Listed are 9 silicon vacancies with their outward shift of the neighbours and maximum shift of a host atom, as calculated with PET-OMat-S in UPET.

| crystal | crystal structure | defect | mean outward shift of neighbours (Å) | max. shift of a host atom (Å) |
|---|---|---|---|---|
| Si8Ge3Sn | P3m1 | Si vacancy (site 3 of 8), cell of 35 atoms | -0.475 | 2.0 |
| BaSi2 | CdI2 type | Si vacancy, cell of 53 atoms | -0.153 | 0.3 |
| CrSi2 | P6_222 | Si vacancy, cell of 26 atoms | -0.029 | 0.2 |
| GdScSi2 | Amm2 | Si vacancy (site 1 of 2), cell of 27 atoms | -0.022 | 0.1 |
| PdPt2IrSi4 | Pm | Si vacancy (site 1 of 4), cell of 31 atoms | 0.008 | 0.1 |
| NiPtIr2Si4 | Pm | Si vacancy (site 4 of 4), cell of 31 atoms | 0.009 | 0.1 |
| Zr2SiC | Pmc2_1 | Si vacancy, cell of 31 atoms | 0.131 | 0.2 |
| WSiC2 | R3m | Si vacancy, cell of 27 atoms | 0.286 | 0.3 |
| Si5Ge | P3m1 | Si vacancy (site 4 of 10), cell of 47 atoms | 0.408 | 0.7 |

The largest outward shift of the neighbours, 0.408 Å, belongs to the Si vacancy in Si5Ge, the smallest, -0.475 Å, to the Si vacancy in Si8Ge3Sn. Outward shift of the neighbours and maximum shift of a host atom are not clearly related in these crystals.